Calculations with SCAN in VASP 6.6.1 gave the net spin moment per atom and band gap of 7 crystals of space group R3c, which the table reports. Structural relaxation was done in advance, with PBE. The calculations do not determine the mean atomic mass, which the formula gives.

\begin{tabular}{lrrr}
\hline
crystal & net moment per atom (μB) & mean atomic mass (u) & band gap (eV) \\
\hline
TiVO3 & 0.000 & 29.36 & 0.5 \\
TiIrO3 & 0.200 & 57.62 & 0.0 \\
TiInO3 & 0.164 & 42.14 & 0.0 \\
TiFeO3 & 0.000 & 30.34 & 0.5 \\
TiMnO3 & 0.000 & 30.16 & 1.5 \\
VIrO3 & 0.000 & 58.23 & 1.0 \\
BiFeO3 & 1.000 & 62.56 & 0.2 \\
\hline
\end{tabular}

In most cases, a larger net spin moment per atom goes with a smaller band gap. BiFeO3 and TiInO3 depart from this tendency. The net spin moment per atom of BiFeO3 is larger (1.000 μB against 0.164 μB), but its band gap is larger (0.2 eV against 0.0 eV).